### Results for crystals of space group P6_3/mmc: net spin moment per atom, formation energy and volume per atom

Using VASP with PBE, I calculated the net spin moment per atom, formation energy and volume per atom of 20 crystals of space group P6_3/mmc, and these are the values. Only the mean atomic mass is not a calculated quantity here, since it follows from the formula.

```
crystal       net moment per atom (μB)  formation energy (eV/atom)  mean atomic mass (u)  volume per atom (Å³)
Mn3GeC2                           0.00                       0.028                 43.58                  10.3
MnAl3BC2                          0.35                       0.362                 24.39                  11.4
ScCrB2                            0.00                      -0.371                 29.64                  11.6
Nb2V2GaC3                         0.00                      -0.452                 49.18                  11.8
NiMo3C2                           0.00                       0.120                 61.76                  11.9
Co3W2P                            0.00                      -0.280                 95.91                  11.9
InFeO3                            0.90                      -1.351                 43.73                  12.2
TaMn4Mo                           0.10                      -0.114                 82.78                  12.8
TaFe2                             0.70                      -0.204                 97.55                  12.9
BaMn3Ni6P5                        0.00                      -0.593                 53.94                  13.4
Zr2Nb2Mn3Cr5                      0.24                      -0.071                 66.09                  14.3
Cr3Cu6Au4                         0.00                       0.112                101.93                  14.3
Ta2V3Ge                           0.00                      -0.250                 97.89                  15.2
SrCo3Ni2Sn                        0.64                      -0.001                 71.50                  15.2
Hf2Cr3Ru                          0.00                      -0.228                102.34                  15.2
BaMg2FeCu8                        0.00                       0.000                 62.51                  15.8
LaVSi3                            0.00                      -0.594                 54.82                  18.0
Zr9Cr3NiMo                        0.00                      -0.048                 80.83                  19.2
Zr6Hf3NiW4                        0.00                      -0.130                134.06                  20.2
Mn3In10Cu                         0.00                       0.134                 98.33                  21.7
```

As a tendency, I see a higher mean atomic mass in the crystals whose volume per atom is larger. This does not hold for LaVSi3 and TaFe2. With 18.0 Å³ against 12.9 Å³, LaVSi3 has the larger volume per atom, yet its mean atomic mass is lower: 54.82 u against 97.55 u.

The calculations say nothing about whether each of these crystals can actually be made. Some are known only on paper.